Mean nearest-neighbour distance, density of states near the Fermi level and density for a set of crystals of space group P-3m1

For 12 crystals of space group P-3m1, the table gives mean nearest-neighbour distance, density of states near the Fermi level and density. The values come from r2SCAN calculations that I run in the unnamed plane-wave code.

```
crystal,mean nearest-neighbour distance (Å),DOS within 0.2 eV of the Fermi level (states/eV per atom),density (g/cm³)
Hf3CN2,2.262,0.3,13.369
Sc2HfN3,2.236,0.2,7.514
Ti3Cu2Mo,2.664,1.1,6.902
Ti3Al2Mo,2.690,0.4,5.097
PdRu,2.638,1.3,12.107
IrRu,2.658,0.9,17.550
Sc2ZrN3,2.256,0.2,5.327
HfCu2P2,2.371,0.1,8.033
Ti3MoGe2,2.616,0.7,6.939
RuMo,2.678,1.0,11.134
Zr3CN2,2.296,0.3,6.993
Ti3CN2,2.120,0.4,5.242
```

Of all the crystals here, IrRu comes out with the highest density (17.550 g/cm³), while Ti3Al2Mo has the lowest (5.097 g/cm³). The density tells you little about the density of states near the Fermi level here. The two show no clear link in this table.

The mean density is 13.597 g/cm³ among the crystals that contain ruthenium (there are 3) and 7.268 g/cm³ among the others. Take Ti3CN2 5.242 g/cm³, Zr3CN2 6.993 g/cm³, Hf3CN2 13.369 g/cm³: one element moves down its group, and each step raises the density. Compare Ti3Cu2Mo and Zr3CN2. Their density is nearly equal, 6.902 g/cm³ against 6.993 g/cm³, yet the density of states near the Fermi level is 1.1 states/eV per atom for the one and 0.3 states/eV per atom for the other.